# Maximum shift of a host atom, gap between filled and empty levels and defect formation energy of point defects in crystals that contain oxygen

This data set holds 9 point defects in crystals that contain oxygen with their maximum shift of a host atom, gap between filled and empty levels and defect formation energy, all calculated with PBEsol using Quantum ESPRESSO 7.5.

| crystal | crystal structure | defect | max. shift of a host atom (Å) | gap between filled and empty levels (eV) | defect formation energy (eV) |
|---|---|---|---|---|---|
| ZrHf2TiO8 | Pm | Zr-on-Hf antisite (site 2 of 2), cell of 24 atoms | 0.01 | 2.3 | 0.28 |
| K2TaNbO6 | P4/mmm | K vacancy, cell of 29 atoms | 0.09 | 0.0 | 4.47 |
| HfTiO4 | C2/m | Hf-on-Ti antisite, cell of 36 atoms | 0.11 | 2.9 | -1.24 |
| ScAlIn2O6 | R3 | Al-on-Sc antisite, cell of 40 atoms | 0.14 | 2.5 | 1.64 |
| Na4SiO4 | P-1 | Na vacancy (site 1 of 4), cell of 35 atoms | 0.19 | 0.0 | 3.63 |
| BaTiO3 | Amm2 | Ti vacancy, −1.6% biaxial strain in the (001) plane, cell of 29 atoms | 0.29 | 0.0 | 14.73 |
| ZrTi3O8 | Cm | H interstitial, cell of 37 atoms | 0.31 | 0.0 | 0.30 |
| ScNbO4 | P2/c | Sc interstitial, cell of 25 atoms | 0.45 | 0.2 | 0.02 |
| BeSO4 | I-4 | Be interstitial, cell of 31 atoms | 1.23 | 4.5 | 0.15 |

In most pairs of crystals, the one with the larger gap between filled and empty levels had the lower defect formation energy. The Al-on-Sc antisite in ScAlIn2O6 and the Sc interstitial in ScNbO4 did not fit this. The gap between filled and empty levels of the Al-on-Sc antisite in ScAlIn2O6 was larger (2.5 eV against 0.2 eV), but its defect formation energy, 1.64 eV, was higher than the 0.02 eV of the Sc interstitial in ScNbO4.

The defects were neutral, and their energies are for atoms exchanged with the pure elements.